Listed below are the defect formation energy and maximum shift of a host atom of 18 point defects in crystals that contain copper, as calculated using SevenNet-0 and the SevenNet 0.13.0 code.

```
crystal     crystal structure                                                                  defect  defect formation energy (eV)  max. shift of a host atom (Å)
Al3CuPt                 P-3m1                                       Pt interstitial, cell of 31 atoms                         −1.60                          2.985
Al5Cu3                   Pmm2                              Al vacancy (site 2 of 4), cell of 31 atoms                         −0.21                          0.610
AlGaCu2S4               P-3m1                                        F interstitial, cell of 33 atoms                         −2.52                          0.531
ZnCuO2                   P3m1                                            Zn vacancy, cell of 35 atoms                          3.81                          0.457
NaCuO2                   Cmcm                                       Na interstitial, cell of 33 atoms                         −1.58                          0.363
CuAu7                    C2/m                                        O interstitial, cell of 25 atoms                         −0.07                          0.359
CuPt                     R-3m                                        O interstitial, cell of 33 atoms                         −0.28                          0.269
HfTiCuSb3                Pmm2                                       Cu interstitial, cell of 25 atoms                          0.45                          0.258
AlCu                     C2/m                    Al vacancy (next to 6 Al and 6 Cu), cell of 29 atoms                          0.35                          0.158
Al2CoCu                P4/mmm                                     Al-on-Cu antisite, cell of 32 atoms                          0.51                          0.118
Ga2CuAgSe4                I-4                                            Cu vacancy, cell of 31 atoms                          0.23                          0.106
CuS                  P6_3/mmc                              Cu vacancy (3-fold site), cell of 35 atoms                          0.34                          0.064
Al4NiCuW2              P4/mmm                                            Cu vacancy, cell of 31 atoms                          0.64                          0.063
NiCu                     R-3m                                            Cu vacancy, cell of 31 atoms                          0.78                          0.058
AlCu3                    Pmmn                                            Al vacancy, cell of 31 atoms                          1.89                          0.058
Cu                        fcc                                        H interstitial, cell of 28 atoms                          0.42                          0.056
Cu2Ir               CdI2 type  Ir vacancy, −1.5% biaxial strain in the (0001) plane, cell of 26 atoms                          1.39                          0.046
CeCu2Si2               I4/mmm                                            Cu vacancy, cell of 24 atoms                          1.01                          0.044
```

The maximum shift of a host atom ranges from 0.044 Å for the Cu vacancy in CeCu2Si2 to 2.985 Å for the Pt interstitial in Al3CuPt. In general, a larger maximum shift of a host atom is accompanied by a lower defect formation energy. An exception is the Zn vacancy in ZnCuO2: its maximum shift of a host atom (0.457 Å) is larger than that of the Cu vacancy in CuS (0.064 Å), yet its defect formation energy (3.81 eV) is higher than that of the Cu vacancy in CuS (0.34 eV). The defects considered are in the neutral charge state. Their energies are given for atoms exchanged with the pure elements.